Below are 11 crystals that contain beryllium. Their minimum direct gaps come from HSE06@PBE calculations carried out in GPAW 26.7.0. Before these calculations, the crystal structures had been relaxed with r2SCAN. Unlike the other columns, the mean atomic mass comes directly from the formula, not from the calculations.

```
crystal	structure	minimum direct gap (eV)	mean atomic mass (u)
BeCdSn2P4	I-4	1.53	60.34
BeSiAs2	I-42d	1.66	46.74
Be4Se3S5	P1	1.68	36.11
ZnBe5Cd3Hg3S12	P31m	1.78	59.76
Be3HgSe2S2	Pmm2	2.40	56.21
BeSiN2	Pca2_1	6.14	16.28
Na2Be2O3	P2_1/c	6.23	16.00
BeWO4	F-43m	6.78	42.81
CsNaBeF4	P6_3	8.64	34.41
BeO	P4_2/mnm	9.10	12.51
BeF2	P3_121	10.99	15.67
```

Among these crystals, BeCdSn2P4 has the smallest minimum direct gap, 1.53 eV, while that of BeF2 is largest, 10.99 eV. Comparing any two crystals, the one with the larger minimum direct gap usually has the lower mean atomic mass. For ZnBe5Cd3Hg3S12 and BeSiAs2, the minimum direct gap is 1.78 eV and 1.66 eV, and the mean atomic mass is 59.76 u and 46.74 u. Here the crystal with the larger minimum direct gap has the higher mean atomic mass, against the tendency. A mean minimum direct gap of 1.95 eV holds for the 3 crystals that contain sulfur, against 6.38 eV for the rest.